The mean nearest-neighbour distance and surface energy shown for these 18 films that contain titanium come from MACE-MPA-0 calculations run in MACE.

```
crystal           crystal structure    film  mean nearest-neighbour distance (Å)  surface energy (J/m²)
Ti2NbN3(001)                   Immm   9.2 Å                               2.1031                   2.28
Ti2NCl(10-10)                 P-3m1   5.3 Å                               2.2225                   0.27
Ti2NiSn(100)                   Ama2   4.6 Å                               2.4933                   1.25
TiAl5AgW2(010)                 Fmm2  20.2 Å                               2.6213                   2.05
ZrTiSi2Ge2(100)                  C2   8.7 Å                               2.6158                   1.44
TiNiSiGe(100)                Pmn2_1   5.8 Å                               2.4346                   1.28
TiNiGe(010)                    Pnma   3.7 Å                               2.3456                   1.82
TiMoC(100)                    I-4m2   6.3 Å                               2.0489                   2.20
HfTi5N6(100)                   C2/m   9.0 Å                               2.0652                   2.51
ZrTiCrN3(010)                  Imm2   6.6 Å                               2.0981                   1.32
Hf2TiN3(001)                   Immm   4.7 Å                               2.1488                   2.73
Ti4C3N(11-20)                  R-3m   7.6 Å                               2.0648                   3.27
HfTi3N4(010)                   C2/m   7.6 Å                               2.0574                   2.54
Ti3Co2NiSi3(110)               Amm2   3.5 Å                               2.3366                   2.29
Ti3WC4(11-20)                  R-3m   4.6 Å                               2.0777                   3.23
TiZnO3(0001)                    R-3  18.4 Å                               1.9114                   0.64
ZrTiPb2O6(010)                 Amm2  16.1 Å                               2.0426                   0.63
TiMoN2(11-20)                 P-6m2   3.5 Å                               1.9468                   1.48
```

In this table, the surface energy and the mean nearest-neighbour distance show no clear relation.